Band gap, density, lattice parameter a and lattice parameter b of crystals of space group Pmm2

We report the band gap, density, lattice parameter a and lattice parameter b of 6 crystals of space group Pmm2, calculated at the HSE06 level with the unnamed code. Calculations of this kind do not show whether all of these crystals can be made, and some of them exist only on paper.

| crystal | band gap (eV) | density (g/cm³) | a (Å) | b (Å) |
|---|---|---|---|---|
| Zr4TiSn3O16 | 3.623 | 5.81 | 3.1914 | 6.7809 |
| Zr4Ti3SnO16 | 3.482 | 5.19 | 3.1382 | 6.7186 |
| BaTi2PbO6 | 3.312 | 7.00 | 3.9131 | 5.6631 |
| BaSrTi2O6 | 3.676 | 5.59 | 3.9154 | 5.6085 |
| BaCaTi2O6 | 3.773 | 5.03 | 3.8793 | 5.5729 |
| BaPbNCl | 0.000 | 5.96 | 3.8210 | 5.6456 |

BaCaTi2O6 shows the largest band gap in the table, at 3.773 eV, while BaPbNCl shows the smallest, at 0.000 eV. Crystals with a larger band gap tend to have a lower density. Compare Zr4TiSn3O16 and Zr4Ti3SnO16: the band gap is larger for Zr4TiSn3O16 (3.623 eV against 3.482 eV), while the density of Zr4TiSn3O16 is higher (5.81 g/cm³ against 5.19 g/cm³).